Status of the lattice parameter a and net spin moment per atom calculations for crystals of the NiAs type

In this round I calculated lattice parameter a and net spin moment per atom for 10 crystals of the NiAs type using CP2K with LDA, and I list the values here.

| crystal | a (Å) | net moment per atom (μB) |
|---|---|---|
| CrAs | 3.5411 | 1.123 |
| MnAs | 3.5592 | 1.288 |
| FeAs | 3.5709 | 0.475 |
| MnSe | 3.6626 | 0.000 |
| FeSe | 3.7294 | 1.083 |
| FeTe | 3.8240 | 0.978 |
| CrSb | 3.9180 | 1.334 |
| FeSb | 3.9522 | 0.665 |
| MnTe | 3.9918 | 0.000 |
| CrTe | 4.0163 | 1.780 |

Knowing the net spin moment per atom of a crystal here tells me little about its lattice parameter a. Among the crystals that contain arsenic, 3 in all, the lattice parameter a averages 3.5571 Å, against 3.8706 Å for the others.